**Densities of states near the Fermi level of crystals of space group P4/mmm**

The entries in the table are the densities of states near the Fermi level of 12 crystals of space group P4/mmm, computed with rVV10 in VASP. The atomic positions and cell shapes had already been relaxed with PBE before the present calculations. No calculation enters the mean atomic mass. It follows from the formula of each crystal.

| crystal | mean atomic mass (u) | DOS within 0.2 eV of the Fermi level (states/eV per atom) |
|---|---|---|
| YHfRu2 | 117.38 | 0.407 |
| Zn2PdPt | 108.06 | 0.322 |
| TiNbPb2O6 | 65.12 | 0.259 |
| TaVC2 | 63.98 | 0.517 |
| AlGeAsSe | 63.38 | 0.245 |
| Ba2TiNbO6 | 51.14 | 0.216 |
| Ti2AlGa | 48.11 | 0.821 |
| Sr2Co2O5 | 41.46 | 0.644 |
| Sr2Ni2O5 | 41.40 | 0.899 |
| Sr2TiNbO6 | 41.20 | 0.205 |
| Sr2Fe2O5 | 40.77 | 0.322 |
| Ca2TiNbO6 | 31.69 | 0.203 |

Knowing the mean atomic mass of a crystal in this table tells us little about its density of states near the Fermi level. The density of states near the Fermi level ranges from 0.203 states/eV per atom for Ca2TiNbO6 to 0.899 states/eV per atom for Sr2Ni2O5.